# Mean nearest-neighbour distance, formation energy and net spin moment per atom of selected crystals that contain oxygen

Here are mean nearest-neighbour distance, formation energy and net spin moment per atom of 9 crystals that contain oxygen. Every number comes from an r2SCAN calculation in VASP.

| crystal | structure | mean nearest-neighbour distance (Å) | formation energy (eV/atom) | net moment per atom (μB) |
|---|---|---|---|---|
| SrLaFe2O5 | P4/mmm | 2.1250 | -2.53 | 0.969 |
| Sr2MnWO6 | Fm-3m | 2.1245 | -2.79 | 0.500 |
| ScFeBi2O6 | R-3 | 2.1191 | -1.97 | 0.500 |
| BaSrRu2O6 | Imm2 | 2.1177 | -2.06 | 0.402 |
| NiO | R-3m | 2.0814 | -1.20 | 0.000 |
| SrHfFe2O6 | R3 | 2.0118 | -2.64 | 0.000 |
| HfTiV2O8 | Cmm2 | 1.8923 | -3.11 | 0.167 |
| AlFeO3 | R3c | 1.8887 | -2.46 | 1.000 |
| CaMnC2O6 | R-3 | 1.4882 | -2.12 | 0.500 |

Formation energy ranges from -3.11 eV/atom for HfTiV2O8 to -1.20 eV/atom for NiO. Knowing the formation energy of a crystal here tells you little about its net spin moment per atom.